The table below lists the elastic constant C13, shear modulus, formation energy and elastic constant C33 of 6 crystals that contain phosphorus, all calculated with PBE in CP2K.

| crystal | structure | C13 (GPa) | shear modulus (GPa) | formation energy (eV/atom) | C33 (GPa) |
|---|---|---|---|---|---|
| BP | wurtzite | 21.04 | 164 | −0.46 | 451 |
| In4Sb2AsP | P3m1 | 23.06 | 21 | −0.14 | 87 |
| Al4P2S3 | P-6m2 | 37.18 | 21 | −0.51 | 115 |
| BPO4 | I-4 | 46.89 | 60 | −2.22 | 163 |
| InBP2 | R3m | 47.76 | 42 | 0.13 | 228 |
| WP | I4_1md | 169.18 | 121 | −0.36 | 330 |

No clear connection between the formation energy and the elastic constant C13 can be seen among these crystals.